### Results for crystals that contain indium: band gap and volume per atom

Calculations with r2SCAN+rVV10 in the unnamed plane-wave code have given us the band gap and volume per atom of 17 crystals that contain indium, which are set out in the table below. Unlike the other columns, the mean atomic mass was not calculated but taken from the formula of each crystal.

| crystal | band gap (eV) | mean atomic mass (u) | volume per atom (Å³) |
|---|---|---|---|
| GaInTe2 (P6_3mc) | 0.49 | 109.94 | 33.062 |
| ScInTe3 (Cmc2_1) | 0.75 | 108.52 | 33.011 |
| In4Te3 (R-3m) | 0.00 | 120.30 | 29.977 |
| In2GeTe4 (R3m) | 0.00 | 116.10 | 29.924 |
| AlGa6InSb6As2 (Imm2) | 0.00 | 90.03 | 27.839 |
| LiInSe2 (Pna2_1) | 2.17 | 69.93 | 25.923 |
| Ga2In3P5 (I-4m2) | 1.29 | 63.88 | 23.229 |
| Al4In2Sb3N3 (P3m1) | 0.00 | 62.07 | 18.626 |
| InB5P6 (Amm2) | 0.00 | 29.56 | 17.739 |
| Y2InN3 (P4/mmm) | 0.61 | 55.78 | 13.959 |
| TaInPb2O6 (P4/mmm) | 1.88 | 80.62 | 13.697 |
| In3BN4 (P3m1) | 0.39 | 51.41 | 13.176 |
| TaInGe2O6 (P4/mmm) | 1.02 | 53.70 | 13.103 |
| InNi3 (I4/mmm) | 0.00 | 72.72 | 12.453 |
| GaInCu2O4 (P-3m1) | 0.82 | 46.95 | 12.143 |
| ScInN2 (P4/mmm) | 1.04 | 46.95 | 11.962 |
| Al2Ga3InN6 (P31m) | 2.57 | 38.50 | 11.561 |

Of all the entries, GaInTe2 shows the largest volume per atom, namely 33.062 Å³, and Al2Ga3InN6 the smallest, namely 11.561 Å³. There is a general tendency for the mean atomic mass to be higher where the volume per atom is larger, even if not every crystal follows it. Against this trend, InB5P6 combines a larger volume per atom than InNi3 (17.739 Å³ versus 12.453 Å³) with a mean atomic mass that is lower (29.56 u versus 72.72 u). On average, the volume per atom is 31.494 Å³ among the 4 crystals that contain tellurium, compared with 16.570 Å³ among the rest of the table.